Entries: 9 point defects in crystals that contain ruthenium. Columns: density of states near the Fermi level and substitution energy, as calculated with HSE06 in the unnamed plane-wave code.

| crystal | crystal structure | defect | DOS within 0.4 eV of the Fermi level (states/eV per atom) | substitution energy (eV) |
|---|---|---|---|---|
| Ru2B3 | P6_3/mmc | Ag-doped, cell of 40 atoms | 0.2 | 4.94 |
| RuSi | CsCl type | In-doped, cell of 32 atoms | 0.1 | 2.08 |
| NbAlRu2 | Heusler | Si-doped, cell of 32 atoms | 0.2 | 0.72 |
| CaRu4Sn6 | I-42m | Al-doped, cell of 33 atoms | 0.5 | 0.38 |
| AlRu | CsCl type | Re-doped, cell of 32 atoms | 0.5 | 0.29 |
| Mg3Sc2Ru | P4/mmm | Ca-doped, cell of 54 atoms | 0.3 | 0.21 |
| NbRu3 | Cu3Au type | Hf-doped, cell of 32 atoms | 0.9 | -0.09 |
| Mg2Ga3Ru | R-3m | Al-doped, cell of 24 atoms | 0.3 | -0.09 |
| Ru | hcp | Ta-doped, cell of 36 atoms | 0.6 | -0.98 |

The density of states near the Fermi level tends to fall as the substitution energy rises, with some exceptions. Not every pair follows this. For Al-doped CaRu4Sn6 the substitution energy is 0.38 eV, for Ca-doped Mg3Sc2Ru it is 0.21 eV, yet the density of states near the Fermi level of Al-doped CaRu4Sn6, at 0.5 states/eV per atom, is higher than the 0.3 states/eV per atom of Ca-doped Mg3Sc2Ru. The density of states near the Fermi level ranges from 0.1 states/eV per atom for In-doped RuSi to 0.9 states/eV per atom for Hf-doped NbRu3. For each defect: neutral charge, atoms added or removed via the pure elements.